Calculated Young's modulus, static permittivity and bulk modulus of crystals that contain chlorine

For each of 11 crystals that contain chlorine, the table shows the Young's modulus, static permittivity and bulk modulus. These figures were computed with PBEsol, using the unnamed code.

| crystal | structure | Young's modulus (GPa) | static relative permittivity | bulk modulus (GPa) |
|---|---|---|---|---|
| ScBr2Cl | Pm | 16.1 | 7 | 9 |
| LiAgCl2 | Pmmn | 34.6 | 19 | 43 |
| Ac4Br3ClO4 | I4mm | 83.6 | 14 | 63 |
| CaPbCl4 | R-3m | 35.4 | 17 | 43 |
| Cs3Rb3I2BrCl3 | Cmm2 | 20.2 | 9 | 16 |
| Na2LiSc3N3Cl3 | Cm | 100.5 | 13 | 65 |
| Na3ClF2 | C2/m | 39.0 | 11 | 34 |
| Ca4BrClF6 | Pm | 53.4 | 7 | 44 |
| Cs4TiGeCl12 | R-3m | 15.5 | 6 | 11 |
| Cs3Rb3IBr2Cl3 | Cmm2 | 22.0 | 9 | 17 |
| CsAg2ICl2 | P2_1/m | 10.6 | 7 | 11 |

At one end of the static permittivity column stands LiAgCl2 with 19. At the other end stands Cs4TiGeCl12 with 6. There is a broad trend in the table. A higher static permittivity tends to go with a higher bulk modulus, though not in every case. Compare LiAgCl2 with Na2LiSc3N3Cl3. With 19 against 13, LiAgCl2 has the higher static permittivity. Its bulk modulus, however, is lower, at 43 GPa against 65 GPa. The 4 crystals that contain caesium have a mean static permittivity of 8. For the others, the mean is 13.